In this exercise we examine 8 gold-doped crystals. The table reports their distance to the site's neighbours and change in volume per atom, each calculated with r2SCAN+rVV10 as implemented in the unnamed plane-wave code.

```
crystal      crystal structure                      defect  mean distance to neighbours (Å)  change in volume (%)
Sn2Pb4Te5Se               P3m1  Au-doped, cell of 36 atoms                            3.087                -1.059
Si                     diamond  Au-doped, cell of 54 atoms                            2.406                 0.190
Ge3N4                   P6_3/m  Au-doped, cell of 42 atoms                            2.076                 0.245
ZnSnAs2                  I-42d  Au-doped, cell of 32 atoms                            2.506                 0.515
Co3IrSi4                    R3  Au-doped, cell of 32 atoms                            2.627                 1.068
PtSn2                 fluorite  Au-doped, cell of 24 atoms                            2.857                 1.358
Ni2Ge                 P6_3/mmc  Au-doped, cell of 36 atoms                            2.670                 2.126
Bi2SeO2                 I4/mmm  Au-doped, cell of 25 atoms                            2.553                 5.162
```

The largest distance to the site's neighbours in the table belongs to Au-doped Sn2Pb4Te5Se (3.087 Å), the smallest to Au-doped Ge3N4 (2.076 Å). In this table, the change in volume per atom and the distance to the site's neighbours show no clear relation to each other.